## Films that contain tin and their surface energy and work function

What follows is a table of 11 films that contain tin with their surface energy and work function. None of the values is measured. All were calculated at the PBE level using CP2K.

```
crystal          crystal structure    film  surface energy (J/m²)  work function (eV)
NiCuAgSn(110)                F-43m   6.6 Å                  0.847                4.55
LiPt2Sn(10-10)            P6_3/mmc   3.9 Å                  1.221                4.54
NiAuSn2(11-20)               P-3m1  12.5 Å                  0.840                4.54
TiCuSn(10-10)               P6_3mc  15.3 Å                  1.234                4.49
CuAuSn2(11-20)               P-3m1   8.6 Å                  0.689                4.46
CuAg2Sn(010)                P2_1/m   9.3 Å                  0.626                4.46
Ni3CuSn2(11-20)              P-6m2   4.3 Å                  0.718                4.41
Sn3Te2(010)                 P2_1/m   8.1 Å                  0.189                4.27
LiNi2Sn(110)               Heusler   8.5 Å                  0.932                4.23
LaSn3(111)              Cu3Au type  11.1 Å                  0.441                3.65
Sc2Ni2Sn(100)               P4/mbm   3.6 Å                  1.409                3.30
```

The surface energy spans from 0.189 J/m² for Sn3Te2(010) up to 1.409 J/m² for Sc2Ni2Sn(100). Between the surface energy and the work function there is no clear relation in this table.